For 7 crystals of the CsCl type, the Fermi velocity and maximum atomic spin moment were calculated with rSCAN in VASP and collected in the table below. The crystal structures had been relaxed beforehand with PBEsol. The mean atomic mass listed for each crystal followed from its formula and was not computed.

| crystal | mean Fermi velocity (×10⁵ m/s) | mean atomic mass (u) | max. spin moment of an atom (μB) |
|---|---|---|---|
| GdGa | 5.3 | 113 | 6.86 |
| GdZn | 4.5 | 111 | 6.99 |
| NiCu | 2.0 | 61 | 0.24 |
| FeCo | 6.1 | 57 | 2.99 |
| MnNi | 4.6 | 57 | 3.78 |
| TiCo | 4.3 | 53 | 1.24 |
| CoSi | 3.3 | 44 | 0.89 |

No crystal in the table exceeded GdZn in maximum atomic spin moment, which came to 6.99 μB, and none fell below NiCu, at 0.24 μB. A larger maximum atomic spin moment mostly went together with a higher Fermi velocity.

The tendency did not hold for GdZn and FeCo. With a larger maximum atomic spin moment (6.99 μB against 2.99 μB), GdZn nevertheless had the lower Fermi velocity of the two (4.5 ×10⁵ m/s against 6.1 ×10⁵ m/s). The 3 crystals that contain cobalt had a mean maximum atomic spin moment of 1.71 μB, the others a mean of 4.47 μB.